**A survey of longitudinal speed of sound and mean nearest-neighbour distance in crystals with the rock-salt structure**

Here we compare 16 crystals with the rock-salt structure in terms of their longitudinal speed of sound and mean nearest-neighbour distance. The values were computed with WC, using Quantum ESPRESSO 7.5.

| crystal | longitudinal speed of sound (km/s) | mean nearest-neighbour distance (Å) |
|---|---|---|
| VC | 10.27 | 2.06 |
| GaN | 7.67 | 2.12 |
| TaC | 6.62 | 2.22 |
| NbC | 8.74 | 2.23 |
| ScN | 9.98 | 2.24 |
| InN | 6.09 | 2.32 |
| YN | 7.57 | 2.43 |
| ScS | 7.14 | 2.58 |
| GeSe | 4.80 | 2.78 |
| YP | 6.22 | 2.80 |
| InAs | 4.00 | 2.83 |
| LaS | 5.07 | 2.91 |
| PbSe | 3.37 | 3.05 |
| YSb | 4.38 | 3.06 |
| KCl | 3.86 | 3.13 |
| CsCl | 2.58 | 3.46 |

Crystals with a higher longitudinal speed of sound mostly show a smaller mean nearest-neighbour distance, even if a few do not follow this pattern. A counterexample is provided by ScN and GaN. With a longitudinal speed of sound of 9.98 km/s, ScN lies above GaN at 7.67 km/s, but its mean nearest-neighbour distance, at 2.24 Å, is larger than the 2.12 Å found for GaN. The pair of YN and TaC also runs against the trend. The longitudinal speed of sound of YN is higher, at 7.57 km/s compared with 6.62 km/s for TaC, but its mean nearest-neighbour distance of 2.43 Å is larger than the 2.22 Å found for TaC. No simple group trend appears in VC 2.06 Å, NbC 2.23 Å, TaC 2.22 Å: as one element moves down its group, the mean nearest-neighbour distance does not change monotonically.